For 12 crystals that contain lead, the density and mean nearest-neighbour distance were calculated with SevenNet-l3i5+D3(BJ) in SevenNet. The results are given below. The mean atomic mass is computed from the formula and is not an output of the calculations.

```
crystal            structure  mean atomic mass (u)  density (g/cm³)  mean nearest-neighbour distance (Å)
GePbAs2                  R3m                 107.4            6.106                               2.5332
PbTe             zinc blende                 167.4            5.896                               3.1286
ZrTi2Pb3O9                Cm                  63.5            7.811                               2.0271
Zn3HgPbS5                R3m                  76.4            5.495                               2.4132
NbRhPb          half-Heusler                 134.3           11.035                               2.7006
ScTaPb2O6               Amm2                  73.6            8.828                               2.0603
PbTiO3      cubic perovskite                  60.6            8.199                               2.1357
LiPbBO4                  I-4                  41.3            5.800                               1.6369
BaTiSnPbO6             F-43m                  60.7            7.554                               2.1666
Si5PbN8                 R-3m                  32.8            5.774                               1.8504
SrTi2PbO6               P4mm                  48.7            6.559                               2.0497
SnPbI4                  P2/m                 138.9            5.620                               3.1960
```

The density and the mean nearest-neighbour distance show no clear relation in this table. Across the table, NbRhPb is at the top end of the density range with 11.035 g/cm³, and Zn3HgPbS5 is at the bottom end with 5.495 g/cm³. PbTe and LiPbBO4 have nearly the same density (5.896 g/cm³ and 5.800 g/cm³) but clearly different mean nearest-neighbour distance (3.1286 Å and 1.6369 Å).